# In-plane Young's modulus and band gap of sheets that contain iodine

This memo covers 10 sheets that contain iodine. Their in-plane Young's modulus and band gap come from PBEsol calculations run in the unnamed plane-wave code and are given in the table that follows.

```json
[
  {"crystal": "PbI2", "in-plane Young's modulus (N/m)": 13.50, "band gap (eV)": 2.45},
  {"crystal": "Pb3I5Cl", "in-plane Young's modulus (N/m)": 13.45, "band gap (eV)": 2.52},
  {"crystal": "PbICl", "in-plane Young's modulus (N/m)": 13.32, "band gap (eV)": 2.66},
  {"crystal": "Cd3ICl5", "in-plane Young's modulus (N/m)": 25.81, "band gap (eV)": 3.53},
  {"crystal": "Ba3SrI4F4", "in-plane Young's modulus (N/m)": 40.36, "band gap (eV)": 4.15},
  {"crystal": "BaIF", "in-plane Young's modulus (N/m)": 38.68, "band gap (eV)": 4.20},
  {"crystal": "BaSrI2F2", "in-plane Young's modulus (N/m)": 42.28, "band gap (eV)": 4.36},
  {"crystal": "BaSr3I4F4", "in-plane Young's modulus (N/m)": 45.78, "band gap (eV)": 4.38},
  {"crystal": "SrIF", "in-plane Young's modulus (N/m)": 50.16, "band gap (eV)": 4.54},
  {"crystal": "Ba3ICl5", "in-plane Young's modulus (N/m)": 16.47, "band gap (eV)": 4.95}
]
```

The largest band gap in the table belongs to Ba3ICl5, and the smallest band gap belongs to PbI2. The table shows a positive tendency between in-plane Young's modulus and band gap. A higher in-plane Young's modulus mostly comes with a larger band gap. Ba3SrI4F4 and Ba3ICl5 go against this tendency. The in-plane Young's modulus of Ba3SrI4F4 (40.36 N/m) is higher than that of Ba3ICl5 (16.47 N/m), yet its band gap (4.15 eV) is smaller than the band gap of Ba3ICl5 (4.95 eV). Splitting the table by whether the crystals contain lead gives a mean band gap of 2.54 eV for those 3 crystals and 4.30 eV for the rest.